### Results for crystals that contain sodium: elastic constant C13 and Poisson's ratio

Calculations with PET-OMAD-S in UPET were carried out for 14 crystals that contain sodium. The table gives the resulting elastic constant C13 and Poisson's ratio.

\begin{tabular}{lrrr}
\hline
crystal & structure & C13 (GPa) & Poisson's ratio \\
\hline
NaGaSi & P4/nmm & 20.57 & 0.3218 \\
Na3P & P6\_3/mmc & 6.09 & 0.2515 \\
NaMgBi & P4/nmm & 11.51 & 0.2609 \\
CsNa2 & P6\_3/mmc & 1.07 & 0.2719 \\
NaZn2 & P6/mmm & 24.07 & 0.2527 \\
NaTaN2 & R-3m & 36.77 & 0.2215 \\
NaMg2AlTe4 & I-42m & 26.74 & 0.3652 \\
Cs5NaSe3 & P-62m & 1.01 & 0.3828 \\
NaInS2 & I-42d & 28.81 & 0.3735 \\
Na2InAgP2 & P-4m2 & 24.15 & 0.3131 \\
NaYS2 & R-3m & 23.87 & 0.2238 \\
Na2Tl & P6/mmm & 5.71 & 0.3000 \\
Na2Li4HgPb & P4/mmm & 15.42 & 0.2971 \\
NaGaSe2 & R-3m & 21.53 & 0.2749 \\
\hline
\end{tabular}

Of the crystals in the table, Cs5NaSe3 has the highest Poisson's ratio at 0.3828, and NaTaN2 the lowest at 0.2215. No clear relation between the elastic constant C13 and the Poisson's ratio can be seen in this table. With an elastic constant C13 of 24.15 GPa, Na2InAgP2 is close to NaYS2 (23.87 GPa). Their Poisson's ratios, however, are clearly different: 0.3131 for Na2InAgP2 and 0.2238 for NaYS2.